Each row of the table belongs to one of 11 crystals of two elements and gives Fermi velocity and formation energy, calculated with LDA in Quantum ESPRESSO.

```
crystal             mean Fermi velocity (×10⁵ m/s)  formation energy (eV/atom)
NiS (zinc blende)                            5.542                     -0.4966
VAl3 (I4/mmm)                                2.188                     -0.2947
CuSe (zinc blende)                           5.759                     -0.1027
CuSn (NiAs type)                            11.680                     -0.0654
SnP (I4mm)                                  13.794                     -0.0621
ZnAg3 (C2/m)                                11.949                     -0.0369
WMo2 (P-3m1)                                 7.753                     -0.0093
NbAl (P-3m1)                                 4.137                     -0.0070
AlSb (rock salt)                             8.921                     -0.0001
AuPt (CsCl type)                             4.695                      0.1237
AgW (Cmme)                                   6.080                      0.3054
```

At the top of the range, AgW reaches a formation energy of 0.3054 eV/atom. At the bottom stands NiS with -0.4966 eV/atom. Across the table, the formation energy and the Fermi velocity vary without a clear connection.